Below are the maximum zone-centre phonon frequency without LO shift and elastic constant C33 of 12 crystals of space group P-6m2. The values come from PBE+D3(BJ) calculations done in the unnamed code, not from measurement.

```json
[
  {"crystal": "TiMoS4", "max. phonon at Γ, no LO shift (cm⁻¹)": 445.10, "C33 (GPa)": 58.7},
  {"crystal": "HfMoS4", "max. phonon at Γ, no LO shift (cm⁻¹)": 428.48, "C33 (GPa)": 54.7},
  {"crystal": "ZrMoS4", "max. phonon at Γ, no LO shift (cm⁻¹)": 425.17, "C33 (GPa)": 55.9},
  {"crystal": "TiNbS4", "max. phonon at Γ, no LO shift (cm⁻¹)": 394.84, "C33 (GPa)": 60.0},
  {"crystal": "WMoSe4", "max. phonon at Γ, no LO shift (cm⁻¹)": 348.72, "C33 (GPa)": 66.2},
  {"crystal": "TaMoSe4", "max. phonon at Γ, no LO shift (cm⁻¹)": 335.35, "C33 (GPa)": 48.5},
  {"crystal": "TaMoTe2Se2", "max. phonon at Γ, no LO shift (cm⁻¹)": 328.36, "C33 (GPa)": 58.3},
  {"crystal": "ReW3Se8", "max. phonon at Γ, no LO shift (cm⁻¹)": 304.53, "C33 (GPa)": 68.4},
  {"crystal": "NbTeSe", "max. phonon at Γ, no LO shift (cm⁻¹)": 289.29, "C33 (GPa)": 74.6},
  {"crystal": "WMoTe4", "max. phonon at Γ, no LO shift (cm⁻¹)": 287.60, "C33 (GPa)": 69.0},
  {"crystal": "LuNbSe4", "max. phonon at Γ, no LO shift (cm⁻¹)": 265.74, "C33 (GPa)": 45.0},
  {"crystal": "ScNbTe4", "max. phonon at Γ, no LO shift (cm⁻¹)": 240.45, "C33 (GPa)": 54.6}
]
```

- TiMoS4 has the highest maximum zone-centre phonon frequency without LO shift in the table, 445.10 cm⁻¹, and ScNbTe4 the lowest, 240.45 cm⁻¹.
- For these crystals, knowing the maximum zone-centre phonon frequency without LO shift tells you little about the elastic constant C33.
- The 4 crystals that contain sulfur have a mean maximum zone-centre phonon frequency without LO shift of 423.40 cm⁻¹, the others one of 300.00 cm⁻¹.